Calculations with PBE in GPAW gave the mean nearest-neighbour distance and density of states near the Fermi level of 11 films that contain tin, which the table reports.

| crystal | crystal structure | film | mean nearest-neighbour distance (Å) | DOS within 0.2 eV of the Fermi level (states/eV per atom) |
|---|---|---|---|---|
| CuSn(001) | – | 7 Å, Sn at the surface | 2.530 | 0.28 |
| Y2AlGe2Sn(100) | – | 10 Å, Y at the surface | 2.862 | 0.50 |
| Al3Cu5Sn2(110) | – | 10 Å, Sn at the surface | 2.592 | 0.30 |
| ZnSnN2(11-20) | P-6m2 | 3.7 Å | 2.036 | 0.23 |
| PtSn2(111) | fluorite | 11.3 Å | 2.785 | 0.44 |
| GeSnC2(11-20) | R3m | 5.1 Å | 1.747 | 0.28 |
| BaSn(100) | Cmcm | 10.7 Å | 3.273 | 0.96 |
| GaSn(10-10) | NiAs type | 3.8 Å | 2.853 | 0.63 |
| AuSn4(001) | – | 10 Å, Sn at the surface | 2.822 | 0.46 |
| CdCu2Sn(11-20) | P-6m2 | 4.2 Å | 2.594 | 0.68 |
| ZrSn2(010) | Fddd | 7.3 Å | 2.966 | 0.53 |

The density of states near the Fermi level is highest for BaSn(100), at 0.96 states/eV per atom, and lowest for ZnSnN2(11-20), at 0.23 states/eV per atom. Ordering the crystals by mean nearest-neighbour distance shows that the density of states near the Fermi level is generally higher where the mean nearest-neighbour distance is larger. The tendency does not hold for Y2AlGe2Sn(100) compared with CdCu2Sn(11-20). Although the mean nearest-neighbour distance of Y2AlGe2Sn(100) is larger, at 2.862 Å against 2.594 Å, its density of states near the Fermi level of 0.50 states/eV per atom is lower than the 0.68 states/eV per atom of CdCu2Sn(11-20). For Al3Cu5Sn2(110) and CdCu2Sn(11-20), the mean nearest-neighbour distance nearly coincides (2.592 Å, 2.594 Å), while the density of states near the Fermi level separates them (0.30 states/eV per atom, 0.68 states/eV per atom).